The table below gives the net spin moments per atom of 10 crystals of three elements, as calculated with PBE in FLEUR. Unlike the other columns, the mean atomic mass follows from the formula and not from the calculations.

| crystal | structure | mean atomic mass (u) | net moment per atom (μB) |
|---|---|---|---|
| Eu3FeO | Pm-3m | 106 | 4.7 |
| MnFeSn4 | I422 | 98 | 0.7 |
| Nd2TeS2 | P-3m1 | 96 | 1.2 |
| Gd2SO2 | P-3m1 | 76 | 2.8 |
| MnCoNi6 | P4/mmm | 58 | 1.1 |
| NaGdO2 | I4_1/amd | 53 | 1.8 |
| Al3FeCo4 | Im-3m | 47 | 0.6 |
| CoNiO2 | Pmmm | 37 | 0.0 |
| FeNiO3 | R32 | 33 | 0.0 |
| KNiF3 | P4/mmm | 31 | 0.0 |

Where the net spin moment per atom is larger, the mean atomic mass is mostly higher too. This does not hold for NaGdO2 and MnFeSn4. The net spin moment per atom of NaGdO2 is larger (1.8 μB against 0.7 μB), but its mean atomic mass is lower, at 53 u against 98 u. Averaged over the 4 crystals that contain nickel, the net spin moment per atom comes to 0.3 μB. The other crystals give a mean of 2.0 μB.